## Table of formation energy and volume per atom for crystals of space group R3m

Below you find the formation energy and volume per atom of 10 crystals of space group R3m. None of these values were measured. They were calculated with PBE in Quantum ESPRESSO.

| crystal | formation energy (eV/atom) | volume per atom (Å³) |
|---|---|---|
| Co2PtRuSi8 | -0.40 | 14.2 |
| Ga5BiSb4 | -0.12 | 30.7 |
| MgAlGaSe4 | -0.76 | 24.6 |
| CuAsSe2 | -0.02 | 24.5 |
| ZrHfAl4C5 | -0.44 | 12.0 |
| Y2Ni3PCl | -0.61 | 17.7 |
| SiGe3 | 0.02 | 22.9 |
| Ge3Pb3C2 | 0.58 | 22.2 |
| LaFeSe3 | -0.89 | 24.1 |
| AlGa2B2P5 | -0.22 | 17.1 |

Does the formation energy depend on the volume per atom here? The table gives no clear sign of it. The volume per atom is largest for Ga5BiSb4. Its value is 30.7 Å³. The volume per atom is smallest for ZrHfAl4C5. Its value is 12.0 Å³.